The following data cover 7 crystals that contain tantalum. Their Fermi velocity, density and volume per atom were calculated with LDA, using SIESTA. The column of mean atomic mass follows directly from each formula rather than from the calculations.

```
crystal  structure  mean Fermi velocity (×10⁵ m/s)  density (g/cm³)  volume per atom (Å³)  mean atomic mass (u)
TaNbP2        Pmm2                           3.504            9.123                 15.28                    84
TaB           Cmcm                           6.702           14.636                 10.88                    96
TaVN2         P3m1                           2.708            9.478                 11.38                    65
TaRuN2        P3m1                           5.546           10.658                 12.08                    78
Ta2Ag    CdI2 type                           4.684           15.263                 17.04                   157
TiTaW2      P4/mmm                           5.060           15.746                 15.73                   149
TaBiI         P3m1                           3.889           10.958                 26.11                   172
```

Crystals with a larger volume per atom tend to have a higher mean atomic mass as well. TaRuN2 is an exception: its volume per atom is larger than that of TaB (12.08 Å³ against 10.88 Å³), yet its mean atomic mass is lower (78 u against 96 u).